### The defect formation energy, maximum shift of a host atom and gap between filled and empty levels of point defects in crystals that contain oxygen

The table below lists the calculated defect formation energy, maximum shift of a host atom and gap between filled and empty levels of 11 point defects in crystals that contain oxygen, obtained with PBEsol in VASP.

| crystal | crystal structure | defect | defect formation energy (eV) | max. shift of a host atom (Å) | gap between filled and empty levels (eV) |
|---|---|---|---|---|---|
| MgZn4O5 | I-4 | Mg-on-Zn antisite, cell of 30 atoms | -2.424 | 0.016 | 1.26 |
| AlGaCu2O4 | P-3m1 | Ga-on-Cu antisite, cell of 32 atoms | 0.283 | 0.117 | 0.69 |
| ScBiSO2 | P-6m2 | O vacancy (4-fold site), cell of 29 atoms | 3.430 | 0.119 | 0.83 |
| ZrHfTi2O8 | P2 | Zr-on-Ti antisite (site 2 of 2), cell of 24 atoms | -1.115 | 0.154 | 3.05 |
| Cu7AgO4 | C2/m | Ag-on-Cu antisite (site 4 of 4), cell of 36 atoms | 0.635 | 0.233 | 0.49 |
| LiTaO3 | R3c | Li-on-Ta antisite, cell of 40 atoms | 13.745 | 0.255 | 0.00 |
| CsAlMo2O8 | P-3m1 | O vacancy (4-fold site), cell of 35 atoms | 4.840 | 0.261 | 1.25 |
| ZrHf2TiO8 | P-42m | Hf vacancy, cell of 23 atoms | 17.289 | 0.285 | 0.02 |
| LuNbO4 | P2/c | Nb vacancy, cell of 23 atoms | 16.969 | 0.290 | 0.00 |
| Mg4SiGeO8 | P3m1 | Ge interstitial, cell of 29 atoms | 4.377 | 0.354 | 1.38 |
| MgZnSi2O6 | R3 | O vacancy (next to 2 Si and 1 Zn), cell of 39 atoms | 5.527 | 0.703 | 3.35 |

Looking down the table, the crystals with a higher defect formation energy mostly show a larger maximum shift of a host atom as well. Not every crystal follows this pattern. Compare the Li-on-Ta antisite in LiTaO3 and the Ge interstitial in Mg4SiGeO8, whose defect formation energy values are 13.745 eV and 4.377 eV, respectively. Although the defect formation energy of the Li-on-Ta antisite in LiTaO3 is higher, its maximum shift of a host atom (0.255 Å) is smaller than that of the Ge interstitial in Mg4SiGeO8 (0.354 Å). Likewise, the defect formation energy of the Hf vacancy in ZrHf2TiO8 (17.289 eV) is higher than that of the O vacancy in MgZnSi2O6 (5.527 eV), even though the maximum shift of a host atom of the Hf vacancy in ZrHf2TiO8 is smaller: 0.285 Å against 0.703 Å. Of all entries, the O vacancy in MgZnSi2O6 shows the largest maximum shift of a host atom, 0.703 Å, and the Mg-on-Zn antisite in MgZn4O5 the smallest, 0.016 Å.